**Crystals of space group Pmc2_1 that contain germanium: lattice parameter b and lattice parameter a**

We compute the lattice parameter b and lattice parameter a of 13 crystals of space group Pmc2_1 that contain germanium with PBEsol, using Quantum ESPRESSO 7.5, and collect the results in the table.

```
crystal    b (Å)   a (Å)
Y2MgGeSb  7.4365  4.2610
NiPtGe2   5.9655  3.5567
Pd2SiGe   6.1565  3.5148
NiPdGe2   6.0093  3.4526
CoPtSiGe  6.0302  3.4279
TaVGe4    8.6922  3.4244
VMoGe4    8.5344  3.3910
VWGe4     8.5252  3.3908
Ni2SiGe   5.6600  3.3678
CoNiGe2   5.8415  3.3618
CoNiSiGe  5.8098  3.2266
PdRuGe2   6.4934  3.1981
PtRuSiGe  6.4270  3.1856
```

Of all entries, Y2MgGeSb has the largest lattice parameter a, at 4.2610 Å, and PtRuSiGe has the smallest, at 3.1856 Å. Across the table, the lattice parameter b gives no clear guide to the lattice parameter a.